**Calculated density of states near the Fermi level and maximum atomic spin moment of crystals that contain boron**

We calculated the density of states near the Fermi level and maximum atomic spin moment of 11 crystals that contain boron with AM05, using VASP 6.6.1. The results are given in the table. The structures used here had been relaxed with PBEsol. Mean atomic masses are taken from the formulas, not from the calculations.

```
crystal,mean atomic mass (u),DOS within 0.2 eV of the Fermi level (states/eV per atom),max. spin moment of an atom (μB)
FeBO3 (R-3c),22.9,0.641,3.9
Fe3NiB2 (Fmm2),41.3,0.742,2.0
FeCoB (Ima2),41.9,0.762,1.9
VBO3 (R-3c),21.9,0.426,1.9
MnCoB2 (I-4m2),33.9,0.647,1.5
FeCoB2 (I-4m2),34.1,0.576,1.5
FeNiB2 (Amm2),34.0,0.488,0.8
CoPdB (Ima2),58.7,0.958,0.6
CoPtB (Ima2),88.3,0.873,0.6
Mn2AlB2 (Cmmm),31.7,0.559,0.4
CoNiB (Ima2),42.8,1.057,0.3
```

There is a tendency for the density of states near the Fermi level to increase with the mean atomic mass. For FeNiB2 and FeBO3 the order is not as expected. FeNiB2 has a higher mean atomic mass (34.0 u against 22.9 u) and a lower density of states near the Fermi level (0.488 states/eV per atom against 0.641 states/eV per atom). FeCoB2 and MnCoB2 are also an exception. FeCoB2 has the higher mean atomic mass (34.1 u against 33.9 u), yet its density of states near the Fermi level is lower (0.576 states/eV per atom against 0.647 states/eV per atom). The density of states near the Fermi level is highest for CoNiB and lowest for VBO3.